## The band gaps of crystals that contain nitrogen

This table gives calculated values of the band gaps for 11 crystals that contain nitrogen. The calculations were carried out with r2SCAN+D4 in the unnamed code. While the other quantities were calculated, the mean atomic mass is obtained simply from the formula.

| crystal | structure | band gap (eV) | mean atomic mass (u) |
|---|---|---|---|
| LuN | rock salt | 0.17 | 94.5 |
| TaN | P-62m | 0.00 | 97.5 |
| CsNO3 | Pmmn | 3.72 | 39.0 |
| Si3N4 | P6_3/m | 5.02 | 20.0 |
| AgNO3 | R3m | 2.04 | 34.0 |
| NH4I | P4/nmm | 4.23 | 24.2 |
| P3N5 | C2/c | 4.17 | 20.4 |
| NH4Br | P-43m | 4.81 | 16.3 |
| InN | wurtzite | 0.09 | 64.4 |
| LaN | rock salt | 0.16 | 76.5 |
| AgNO3 | R3c | 2.21 | 34.0 |

The values of band gap span the interval between TaN, at 0.00 eV, and Si3N4, at 5.02 eV. In general, the mean atomic mass is lower where the band gap is larger, with some exceptions. Not every pair follows this rule. With 0.17 eV against 0.09 eV, LuN has a larger band gap than InN, but its mean atomic mass is higher: 94.5 u compared with 64.4 u.